## Calculated density of states near the Fermi level and work function for films with (010) faces

Listed here are 9 films with (010) faces together with their density of states near the Fermi level and work function. The values come from r2SCAN calculations run in VASP. The structures used here come from an earlier relaxation with PBEsol.

```
crystal       crystal structure                    film  DOS within 0.2 eV of the Fermi level (states/eV per atom)  work function (eV)
ZrTi2N3(010)               Immm                   4.4 Å                                                       0.51               2.531
TiSi(010)                  Cmmm                   4.1 Å                                                       0.39               3.625
InAgBi(010)                Imm2                   8.4 Å                                                       0.52               4.063
Nb6AsP5(010)               Imm2                  15.1 Å                                                       0.39               4.619
PdSi(010)                  Pnma                   3.5 Å                                                       0.47               4.655
Ta3CN2(010)                Imm2                  13.5 Å                                                       0.33               4.682
AgPt2Ir(010)                  –  8 Å, Ag at the surface                                                       0.98               4.851
Al2CoPt(010)             Pmc2_1                  20.6 Å                                                       0.64               4.868
MgCu2O3(010)               Pmmn                  18.7 Å                                                       0.44               5.526
```

The work function ranges from 2.531 eV for ZrTi2N3(010) to 5.526 eV for MgCu2O3(010). In this table, the work function and the density of states near the Fermi level show no clear relation to each other. For AgPt2Ir(010) and Al2CoPt(010), the work function is almost the same (4.851 eV against 4.868 eV), whereas the density of states near the Fermi level differs clearly (0.98 states/eV per atom against 0.64 states/eV per atom).